# Density, longitudinal speed of sound and elastic constant C33 of crystals that contain platinum

Here are 15 crystals that contain platinum with their density, longitudinal speed of sound and elastic constant C33. The values were calculated with HSE06, using the unnamed code.

| crystal | density (g/cm³) | longitudinal speed of sound (km/s) | C33 (GPa) |
|---|---|---|---|
| CoPtBr6 (R-3) | 5.9 | 3.1 | 68.70 |
| CoPtCl6 (R-3) | 4.5 | 3.8 | 80.02 |
| TiAlPt2 (P4/mmm) | 13.2 | 5.0 | 301.34 |
| NiPt2Sn (P4/mmm) | 15.7 | 4.5 | 305.61 |
| Ti3Co4Pt (R-3m) | 9.6 | 5.9 | 355.30 |
| PtPb (NiAs type) | 15.2 | 3.2 | 243.97 |
| Zr3Al3Cu2Pt (P-62m) | 7.4 | 5.8 | 214.99 |
| NbAl5Pt2 (I4/mmm) | 8.4 | 5.3 | 242.02 |
| Pt2WMo (P4/mmm) | 18.5 | 5.4 | 520.71 |
| Pt4Mo (I4/m) | 19.4 | 4.8 | 422.15 |
| Pt3Re (I4/mmm) | 21.7 | 5.0 | 480.87 |
| CoPtF6 (R-3) | 5.9 | 3.4 | 78.47 |
| Ta2Al3Pt (P6_3/mmc) | 11.5 | 5.5 | 381.37 |
| CoPtH6 (R-3) | 7.5 | 3.5 | 107.77 |
| Nb2Al3Pt (P6_3/mmc) | 8.3 | 6.3 | 351.91 |

The elastic constant C33 is highest for Pt2WMo (520.71 GPa) and lowest for CoPtBr6 (68.70 GPa). The density and the elastic constant C33 mostly move together in this table, with a higher density usually meaning a higher elastic constant C33. Compare NiPt2Sn with Ta2Al3Pt: the density is 15.7 g/cm³ for NiPt2Sn and 11.5 g/cm³ for Ta2Al3Pt, so NiPt2Sn has the higher density. Even so, its elastic constant C33 of 305.61 GPa is lower than the 381.37 GPa of Ta2Al3Pt. The 5 crystals that contain cobalt have a mean elastic constant C33 of 138.05 GPa, the others one of 346.49 GPa.